Table of longitudinal speed of sound, bulk modulus, Poisson's ratio and volume per atom for crystals of space group P2/m that contain palladium

Please find below the longitudinal speed of sound, bulk modulus, Poisson's ratio and volume per atom of 10 crystals of space group P2/m that contain palladium, which I calculated with PET-OMat-S in UPET.

\begin{tabular}{lrrrr}
\hline
crystal & longitudinal speed of sound (km/s) & bulk modulus (GPa) & Poisson's ratio & volume per atom (Å³) \\
\hline
NiPdIrRuSi8 & 5.6 & 152.4 & 0.40 & 15.094 \\
CoPdRu2Si8 & 6.1 & 152.8 & 0.38 & 14.909 \\
CdAuPdPt & 3.6 & 143.7 & 0.38 & 17.046 \\
Co2AgPd & 4.8 & 147.1 & 0.33 & 13.898 \\
VPdTe2S2 & 3.2 & 33.2 & 0.24 & 22.499 \\
PdSnTe2S2 & 2.9 & 30.2 & 0.27 & 25.393 \\
Co3Ni4Pd & 5.7 & 182.9 & 0.29 & 11.430 \\
FeNiPdPt & 5.3 & 234.9 & 0.32 & 13.140 \\
FeCoPd2 & 5.0 & 163.3 & 0.32 & 13.617 \\
Au3PdSn4 & 3.0 & 71.0 & 0.40 & 23.047 \\
\hline
\end{tabular}

The volume per atom is largest for PdSnTe2S2 and smallest for Co3Ni4Pd, at 25.393 Å³ and 11.430 Å³. Crystals with a higher bulk modulus tend, on the whole, to have a smaller volume per atom. For NiPdIrRuSi8 and Co2AgPd the tendency is reversed. The bulk modulus is 152.4 GPa for NiPdIrRuSi8 and 147.1 GPa for Co2AgPd, while the volume per atom is 15.094 Å³ and 13.898 Å³, so that the volume per atom of NiPdIrRuSi8 is larger despite its higher bulk modulus.

I should add that these calculations say nothing about whether every one of these crystals can be made. Some are known only on paper.